Calculated distance to the site's neighbours, change in volume per atom and density of states near the Fermi level for arsenic-doped crystals

This table gives computed distance to the site's neighbours, change in volume per atom and density of states near the Fermi level for 10 arsenic-doped crystals. The calculations used PBE+D3(BJ) as implemented in the unnamed plane-wave code.

```
crystal     crystal structure                                                                defect  mean distance to neighbours (Å)  change in volume (%)  DOS within 0.4 eV of the Fermi level (states/eV per atom)
WMo2SnTe8                  Pm                                            As-doped, cell of 24 atoms                            2.604                −1.712                                                      0.472
NaAlTe2                  Amm2                                            As-doped, cell of 36 atoms                            2.592                −1.587                                                      0.342
VSe2                CdI2 type  As-doped, +1.5% biaxial strain in the (0001) plane, cell of 24 atoms                            2.496                −1.420                                                      0.648
PdBi2                  I4/mmm   As-doped, −1.2% biaxial strain in the (001) plane, cell of 27 atoms                            3.293                −0.941                                                      0.390
HfTe2               CdI2 type    As-doped, −2% biaxial strain in the (0001) plane, cell of 27 atoms                            2.630                −0.728                                                      0.298
NbSn2Se2S4               P3m1                                            As-doped, cell of 36 atoms                            2.696                −0.316                                                      0.297
Pt2TeSe2S                  Pm                                            As-doped, cell of 24 atoms                            2.544                −0.232                                                      0.285
Sn2TeSeS2                P3m1                                            As-doped, cell of 36 atoms                            2.693                −0.057                                                      0.265
TiPdMoS6                   Cm                                            As-doped, cell of 27 atoms                            2.699                −0.044                                                      0.283
TaW2MoS8                 Pmm2                                            As-doped, cell of 24 atoms                            2.602                 0.584                                                      0.286
```

We observe an inverse trend between the density of states near the Fermi level and the change in volume per atom. Exceptions may occur. An exception appears for As-doped TaW2MoS8 and As-doped Sn2TeSeS2. Their densities of states near the Fermi level are 0.286 states/eV per atom and 0.265 states/eV per atom, so the density of states near the Fermi level of As-doped TaW2MoS8 is higher. Their changes in volume per atom are 0.584 % and −0.057 %, so the change in volume per atom of As-doped TaW2MoS8 is larger.

The change in volume per atom reaches its maximum of 0.584 % for As-doped TaW2MoS8. Its minimum, −1.712 %, belongs to As-doped WMo2SnTe8. Averaged over the 5 crystals that contain sulfur, the change in volume per atom is −0.013 %. The other crystals give a mean of −1.278 %.